Listed below are the volume per atom, formation energy and density of 11 crystals that contain nickel, as obtained from calculations at the PBE level with GPAW. It should be added that the mean atomic mass follows from the formula alone and is not an outcome of the calculations.

| crystal | structure | volume per atom (Å³) | formation energy (eV/atom) | mean atomic mass (u) | density (g/cm³) |
|---|---|---|---|---|---|
| LaNi2P2 | I4/mmm | 15.575 | -1.00 | 64 | 6.79 |
| YNi2Si2 | I4/mmm | 15.062 | -0.86 | 52 | 5.79 |
| Al3CoNiIr | P4mm | 12.586 | -0.71 | 65 | 8.59 |
| Al2CoNi | P4/mmm | 11.947 | -0.61 | 43 | 5.96 |
| Al8Co2NiPt | P422 | 14.787 | -0.48 | 49 | 5.50 |
| Co2NiSi6 | Cmmm | 13.012 | -0.45 | 38 | 4.89 |
| Ni2IrSi6 | I4/mmm | 14.156 | -0.41 | 53 | 6.23 |
| NiRuSi4 | P4/mmm | 14.320 | -0.34 | 45 | 5.26 |
| Ti2FeNiSn2 | P-4m2 | 17.911 | -0.32 | 75 | 6.92 |
| ZnNiB | Pmn2_1 | 10.883 | 0.03 | 45 | 6.86 |
| YFeNi4N8 | F-43m | 10.145 | 0.37 | 35 | 5.75 |

The data suggest a general tendency: where the volume per atom is larger, the mean atomic mass is usually higher too. One departure from the trend concerns Al8Co2NiPt and Al3CoNiIr. With 14.787 Å³ against 12.586 Å³, Al8Co2NiPt has the larger volume per atom, but its mean atomic mass (49 u) is lower than that of Al3CoNiIr (65 u). The largest volume per atom in the table belongs to Ti2FeNiSn2, with 17.911 Å³. At the other end of the range lies YFeNi4N8, with 10.145 Å³.